This table holds calculated values of the density of states near the Fermi level and change in volume per atom for 15 point defects in crystals that contain silicon. All calculations used PBEsol and were run in the unnamed plane-wave code.

```json
[
  {"crystal": "Si3Ge2C", "crystal structure": "Cm", "defect": "8.33% As", "DOS within 0.4 eV of the Fermi level (states/eV per atom)": 0.13, "change in volume (%)": 0.250},
  {"crystal": "Si3C", "crystal structure": "Imm2", "defect": "1.85% B", "DOS within 0.4 eV of the Fermi level (states/eV per atom)": 0.14, "change in volume (%)": -1.298},
  {"crystal": "SiSn9", "crystal structure": "R3m", "defect": "11.1% Al", "DOS within 0.4 eV of the Fermi level (states/eV per atom)": 0.25, "change in volume (%)": -3.682},
  {"crystal": "W2MoSi6", "crystal structure": "C2/m", "defect": "Ni-doped, cell of 45 atoms", "DOS within 0.4 eV of the Fermi level (states/eV per atom)": 0.28, "change in volume (%)": -0.086},
  {"crystal": "NiPtSi2", "crystal structure": "Pm", "defect": "8.33% Ge", "DOS within 0.4 eV of the Fermi level (states/eV per atom)": 0.28, "change in volume (%)": 0.916},
  {"crystal": "Co3NiSi8", "crystal structure": "C2/m", "defect": "Ga-doped, cell of 36 atoms", "DOS within 0.4 eV of the Fermi level (states/eV per atom)": 0.29, "change in volume (%)": 0.678},
  {"crystal": "NiPtSiGe", "crystal structure": "Pmn2_1", "defect": "Ga-doped, cell of 32 atoms", "DOS within 0.4 eV of the Fermi level (states/eV per atom)": 0.32, "change in volume (%)": 0.497},
  {"crystal": "BaPdSiGe2", "crystal structure": "I4mm", "defect": "Sn-doped, cell of 25 atoms", "DOS within 0.4 eV of the Fermi level (states/eV per atom)": 0.34, "change in volume (%)": 1.669},
  {"crystal": "TiSiGe", "crystal structure": "Fdd2", "defect": "25% Zr", "DOS within 0.4 eV of the Fermi level (states/eV per atom)": 0.35, "change in volume (%)": 4.138},
  {"crystal": "Zr2Mo2SiC3", "crystal structure": "P6_3mc", "defect": "25% Al", "DOS within 0.4 eV of the Fermi level (states/eV per atom)": 0.36, "change in volume (%)": 0.793},
  {"crystal": "Co3Ru2Si5", "crystal structure": "P4/mmm", "defect": "Ga-doped, cell of 40 atoms", "DOS within 0.4 eV of the Fermi level (states/eV per atom)": 0.47, "change in volume (%)": 1.919},
  {"crystal": "Ti3NiSi4", "crystal structure": "Pm", "defect": "6.25% Ge", "DOS within 0.4 eV of the Fermi level (states/eV per atom)": 0.52, "change in volume (%)": 0.257},
  {"crystal": "ThPt2Si2", "crystal structure": "Immm", "defect": "25% Fe, −1.2% biaxial strain in the (100) plane", "DOS within 0.4 eV of the Fermi level (states/eV per atom)": 0.61, "change in volume (%)": -2.255},
  {"crystal": "ZrTi3Mo4Si8", "crystal structure": "C2", "defect": "Fe-doped, cell of 32 atoms", "DOS within 0.4 eV of the Fermi level (states/eV per atom)": 0.68, "change in volume (%)": -1.304},
  {"crystal": "Nb3Si", "crystal structure": "Pm-3n", "defect": "As-doped, cell of 32 atoms", "DOS within 0.4 eV of the Fermi level (states/eV per atom)": 1.04, "change in volume (%)": 0.209}
]
```

The highest density of states near the Fermi level belongs to As-doped Nb3Si, at 1.04 states/eV per atom. The lowest belongs to Si3Ge2C with 8.33% As, at 0.13 states/eV per atom. In this table, the change in volume per atom and the density of states near the Fermi level show no clear relation.

The mean density of states near the Fermi level is 0.21 states/eV per atom among the 3 crystals that contain carbon and 0.45 states/eV per atom among all others. Although the change in volume per atom of Si3C with 1.85% B (-1.298 %) is close to that of Fe-doped ZrTi3Mo4Si8 (-1.304 %), their density of states near the Fermi level differs clearly, 0.14 states/eV per atom for Si3C with 1.85% B and 0.68 states/eV per atom for Fe-doped ZrTi3Mo4Si8.